Calculated values (EAM, LAMMPS 22 Jul 2025) of the distance to the site's neighbours and change in volume per atom are tabulated for 11 point defects in crystals that contain tungsten.

<table>
<tr><th>crystal</th><th>crystal structure</th><th>defect</th><th>mean distance to neighbours (Å)</th><th>change in volume (%)</th></tr>
<tr><td>W2Mo</td><td>I4/mmm</td><td>Fe-doped, cell of 27 atoms</td><td>2.71</td><td>−0.808</td></tr>
<tr><td>WMo4</td><td>C2/m</td><td>3.57% Ta</td><td>2.74</td><td>0.317</td></tr>
<tr><td>W</td><td>bcc</td><td>6.25% Mo</td><td>2.74</td><td>0.058</td></tr>
<tr><td>W5Mo</td><td>Cmmm</td><td>5% Ta</td><td>2.75</td><td>0.445</td></tr>
<tr><td>TiW7</td><td>Cmmm</td><td>3.57% Ta</td><td>2.75</td><td>0.358</td></tr>
<tr><td>Al5CuW2</td><td>Cmmm</td><td>Ni-doped, +1.6% biaxial strain in the (110) plane, cell of 32 atoms</td><td>2.75</td><td>−0.185</td></tr>
<tr><td>TaW3Mo2</td><td>Cm</td><td>25% Zr</td><td>2.78</td><td>0.653</td></tr>
<tr><td>TaW</td><td>Cmmm</td><td>6.25% Mo</td><td>2.79</td><td>−0.016</td></tr>
<tr><td>TaWMo2</td><td>P2/m</td><td>25% Zr</td><td>2.80</td><td>1.109</td></tr>
<tr><td>Ta5W4Mo</td><td>P4/mmm</td><td>Zr-doped, cell of 40 atoms</td><td>2.83</td><td>0.481</td></tr>
<tr><td>W7Mo</td><td>Pm-3</td><td>25% Pb</td><td>2.95</td><td>2.060</td></tr>
</table>

The distance to the site's neighbours and the change in volume per atom tend to increase together. TaW with 6.25% Mo and W5Mo with 5% Ta run against this. TaW with 6.25% Mo has the larger distance to the site's neighbours (2.79 Å against 2.75 Å), but its change in volume per atom, −0.016 %, is smaller than the 0.445 % of W5Mo with 5% Ta. The largest distance to the site's neighbours in the table is found for W7Mo with 25% Pb (2.95 Å), the smallest for Fe-doped W2Mo (2.71 Å).